Elastic constant C33, elastic constant C12, mean nearest-neighbour distance and elastic constant C44 of crystals of space group P4/mmm

The table lists the elastic constant C33, elastic constant C12, mean nearest-neighbour distance and elastic constant C44 of 8 crystals of space group P4/mmm. All values were calculated with LDA in VASP 6.6.1.

| crystal | C33 (GPa) | C12 (GPa) | mean nearest-neighbour distance (Å) | C44 (GPa) |
|---|---|---|---|---|
| La2ScAlO6 | 398 | 103.83 | 2.053 | 89 |
| TiSnPb2O6 | 321 | 134.36 | 2.114 | 91 |
| Ca2ZrSnO6 | 358 | 160.19 | 2.173 | 67 |
| BaSn2PbO6 | 314 | 103.65 | 2.198 | 89 |
| HfNbN2 | 704 | 333.68 | 2.204 | 116 |
| CaNbSO2 | 241 | 112.03 | 2.228 | 18 |
| Zn2SeS | 158 | 69.90 | 2.550 | 48 |
| Cd2SeS | 147 | 71.75 | 2.734 | 32 |

Cd2SeS has the largest mean nearest-neighbour distance, at 2.734 Å, and La2ScAlO6 the smallest, at 2.053 Å. In general, a higher elastic constant C33 goes with a smaller mean nearest-neighbour distance, with some exceptions. The tendency does not hold for HfNbN2 and TiSnPb2O6. Although the elastic constant C33 of HfNbN2 is higher (704 GPa against 321 GPa), its mean nearest-neighbour distance is larger (2.204 Å against 2.114 Å).